The 7 crystals of space group C2/m that contain nitrogen in the table were treated with PBE in Quantum ESPRESSO 7.5, and their density and formation energy are given as calculated. The mean atomic mass is not a calculated result but follows directly from the chemical formula.

```
crystal	mean atomic mass (u)	density (g/cm³)	formation energy (eV/atom)
HfW3Mo2N6	83.83	13.342	-0.48
Al2Ga3InN6	38.50	6.453	-0.26
Sc5InN6	35.30	4.997	-1.53
Sc3Ga2InN6	39.43	5.810	-0.83
Ti4CN	36.25	4.608	-1.00
Sc6InN7	34.47	4.893	-1.60
Hf3NbN4	85.55	12.334	-1.57
```

Crystals with a higher mean atomic mass tend to have a higher density as well. One departure from this trend concerns Sc3Ga2InN6 and Al2Ga3InN6. Although the mean atomic mass of Sc3Ga2InN6 is higher (39.43 u versus 38.50 u), its density is lower (5.810 g/cm³ versus 6.453 g/cm³). Density is mean atomic mass divided by volume per atom, so the roomier packing of Sc3Ga2InN6 (11.3 Å³ per atom, against 9.9 Å³ for Al2Ga3InN6) makes it less dense than Al2Ga3InN6 even though its atoms are heavier. The density ranges from 4.608 g/cm³ for Ti4CN to 13.342 g/cm³ for HfW3Mo2N6.